This table covers 11 films with (100) faces. Their work function and density of states near the Fermi level were obtained from calculations with r2SCAN in VASP.

| crystal | crystal structure | film | work function (eV) | DOS within 0.2 eV of the Fermi level (states/eV per atom) |
|---|---|---|---|---|
| SrCu2Sb2(100) | P4/nmm | 9.0 Å | 4.078 | 0.42 |
| LaTiO3(100) | Pnma | 11.2 Å | 2.758 | 0.42 |
| BaIrGe(100) | P4/nmm | 6.3 Å | 2.377 | 0.44 |
| NiCu6(100) | C2/m | 4.1 Å | 4.702 | 0.44 |
| Cd3Os4Si3(100) | C2/m | 7.0 Å | 3.856 | 0.75 |
| Ni2Cu5(100) | C2/m | 4.1 Å | 4.482 | 0.79 |
| ThGe2(100) | Cmmm | 8.0 Å | 4.094 | 0.86 |
| Ta8W(100) | I4/mmm | 9.8 Å | 3.800 | 0.87 |
| KNi2Se2(100) | I4/mmm | 7.7 Å | 3.935 | 0.95 |
| Hf3Si2(100) | P4/mbm | 3.5 Å | 3.844 | 1.08 |
| BaSi(100) | Cmcm | 4.9 Å | 2.346 | 1.11 |

The mean density of states near the Fermi level is 0.98 states/eV per atom for the 3 crystals that contain silicon and 0.65 states/eV per atom for all other crystals in the table. The table shows no clear relation between the density of states near the Fermi level and the work function.